Calculated gap between filled and empty levels and substitution energy of indium-doped crystals that contain arsenic

Here we compare 9 indium-doped crystals that contain arsenic in terms of their gap between filled and empty levels and substitution energy. The values were computed with r2SCAN, using GPAW 26.7.0.

```
crystal	crystal structure	defect	gap between filled and empty levels (eV)	substitution energy (eV)
Al5B2As5P2	R3m	In-doped, cell of 42 atoms	0.40	0.931
Al2AsP	R3m	In-doped, cell of 28 atoms	1.81	0.613
MgGeAs2	I-42d	In-doped, cell of 32 atoms	0.00	0.356
Al5As4P	R3m	In-doped, cell of 30 atoms	1.68	0.604
Li2Mg2BiAs	P-4m2	In-doped, cell of 24 atoms	0.00	1.526
AlGa2As3	P6_3mc	In-doped, cell of 36 atoms	1.14	0.231
CdSiAs2	I-42d	In-doped, cell of 32 atoms	0.00	0.825
AlGaBAs3	P3m1	In-doped, cell of 54 atoms	0.46	0.675
CdAs2	I4_122	In-doped, cell of 24 atoms	0.00	0.368
```

The 5 crystals that contain aluminium have a mean gap between filled and empty levels of 1.10 eV, the others one of 0.00 eV. The substitution energy does not follow the gap between filled and empty levels in any recognisable way across this set.

Defect energies are for neutral defects, with atoms exchanged with the pure elements.